# Densities of states near the Fermi level of crystals that contain silicon

Below are the densities of states near the Fermi level of 6 crystals that contain silicon. They were calculated with rev-vdW-DF2. The program was CP2K. The structures used here were not relaxed with the same method. Their relaxation had been done with r2SCAN+rVV10. The column for mean atomic mass needs no calculation. It is taken from the chemical formula.

| crystal | structure | DOS within 0.2 eV of the Fermi level (states/eV per atom) | mean atomic mass (u) |
|---|---|---|---|
| TiSi2C3 | P3m1 | 0.506 | 23.34 |
| HfSi2C3 | P3m1 | 0.407 | 45.12 |
| Si4Ge2SnC3 | Imm2 | 0.158 | 41.23 |
| TaSi2C3 | P3m1 | 0.460 | 45.53 |
| Si2SnC3 | P3m1 | 0.239 | 35.15 |
| Si2GeC3 | P3m1 | 0.247 | 27.47 |

Sorting these crystals by density of states near the Fermi level gives no clear pattern in the mean atomic mass.